This table holds 12 crystals that contain carbon. The c-axis Drude plasma energy and c-axis phonon-limited resistivity at 300 K shown for each were calculated with PBEsol in the unnamed plane-wave code.

| crystal | structure | c-axis Drude plasma energy (eV) | c-axis phonon-limited resistivity at 300 K (μΩ cm) |
|---|---|---|---|
| Nb2MoCN2 | P3m1 | 1.6 | 68.14 |
| Hf3C2 | R-3m | 2.7 | 29.50 |
| ZrHf2C3 | I4/mmm | 3.2 | 15.53 |
| LaNi2B2C | I4/mmm | 3.9 | 21.66 |
| Zr2CN | R3m | 4.1 | 19.74 |
| TiVCN | R3m | 4.2 | 39.09 |
| Ti2CN | R3m | 4.3 | 16.37 |
| Hf2CN | R3m | 4.4 | 14.48 |
| TaNbVC2 | R3m | 5.2 | 13.74 |
| ZrTiCN | R3m | 6.3 | 13.01 |
| HfTaC2 | R-3m | 6.5 | 13.62 |
| NbVC2 | P-6m2 | 6.7 | 13.57 |

In most cases, the crystals whose c-axis phonon-limited resistivity at 300 K is higher are those whose c-axis Drude plasma energy is lower. Among the exceptions I count TiVCN and ZrHf2C3. Here the crystal with the higher c-axis phonon-limited resistivity at 300 K, TiVCN (39.09 μΩ cm against 15.53 μΩ cm), has the higher c-axis Drude plasma energy (4.2 eV against 3.2 eV). The series Ti2CN 4.3 eV, Zr2CN 4.1 eV, Hf2CN 4.4 eV replaces one element by the next ones down its group. The c-axis Drude plasma energy does not rise or fall consistently along it.